Here we look at 12 crystals of space group P-43m. The table shows their band gap and mean nearest-neighbour distance. We calculated these values with PBEsol, using the unnamed plane-wave code.

| crystal | band gap (eV) | mean nearest-neighbour distance (Å) |
|---|---|---|
| ScAl3N4 | 3.2 | 1.93 |
| ScGa3N4 | 2.3 | 1.98 |
| ScIn3N4 | 1.1 | 2.12 |
| Al3BP4 | 1.0 | 2.16 |
| In4AsP3 | 0.3 | 2.56 |
| AlIn3As4 | 0.2 | 2.53 |
| VHgPb3P4 | 0.0 | 2.55 |
| Y4Pt4Ge3Sn | 0.0 | 2.77 |
| Ga3In5Au4 | 0.0 | 2.75 |
| Si4Ge3C | 0.0 | 2.14 |
| InAu4Pd7 | 0.0 | 2.63 |
| Pa4S7O | 0.0 | 2.68 |

Which crystal has the largest mean nearest-neighbour distance? The answer is Y4Pt4Ge3Sn, with 2.77 Å. The smallest mean nearest-neighbour distance is found for ScAl3N4, with 1.93 Å. Now compare the mean nearest-neighbour distance with the band gap. Crystals with a larger mean nearest-neighbour distance mostly have a smaller band gap. This is a tendency, not a strict rule.

Be careful with this trend. For In4AsP3, the mean nearest-neighbour distance is 2.56 Å and the band gap is 0.3 eV. For Si4Ge3C, the mean nearest-neighbour distance is 2.14 Å and the band gap is 0.0 eV. Here the larger mean nearest-neighbour distance comes with a band gap that is larger. Here one element moves down its group: ScAl3N4 1.93 Å, ScGa3N4 1.98 Å, ScIn3N4 2.12 Å. The mean nearest-neighbour distance becomes larger with every step.